# Calculated density of states near the Fermi level, degree of spin polarisation near the Fermi level and net spin moment per atom: crystals that contain carbon

Here 10 crystals that contain carbon are listed with density of states near the Fermi level, degree of spin polarisation near the Fermi level and net spin moment per atom. These values were calculated in VASP 6.6.1 with r2SCAN. The structures used here come from an earlier relaxation with PBEsol. The column of mean atomic mass needs no calculation. The formula fixes it.

```
crystal	structure	mean atomic mass (u)	DOS within 0.2 eV of the Fermi level (states/eV per atom)	degree of spin polarisation (%)	net moment per atom (μB)
MnCrB7C	Pm	19.46	0.258	3.04	0.1
ZrVSiC	R3m	45.57	0.482	1.55	0.2
ZrTi2CrC4	C2/m	35.87	0.286	50.34	0.2
TiSiSnC	Pmm2	51.67	0.426	33.65	0.4
NbCrSiC	R3m	46.25	0.425	14.70	0.5
HfCrC	P3m1	80.83	0.550	23.77	0.5
TaMnC2	Amm2	64.98	0.639	11.59	0.5
TaMnC	I-4m2	82.63	0.599	3.46	0.8
Cd2Fe3Co3C2	P4mm	59.32	0.702	56.14	1.0
GdC2	I4/mmm	60.42	0.265	10.09	2.3
```

The net spin moment per atom ranges from 0.1 μB for MnCrB7C to 2.3 μB for GdC2. Crystals with a higher mean atomic mass mostly have a larger net spin moment per atom as well. The rule has exceptions. The tendency fails for HfCrC and Cd2Fe3Co3C2. The mean atomic mass is 80.83 u for HfCrC and 59.32 u for Cd2Fe3Co3C2. The net spin moment per atom is 0.5 μB for HfCrC and 1.0 μB for Cd2Fe3Co3C2, so that of HfCrC is smaller. The mean atomic mass hardly separates Cd2Fe3Co3C2 (59.32 u) from GdC2 (60.42 u). The net spin moment per atom does, at 1.0 μB against 2.3 μB.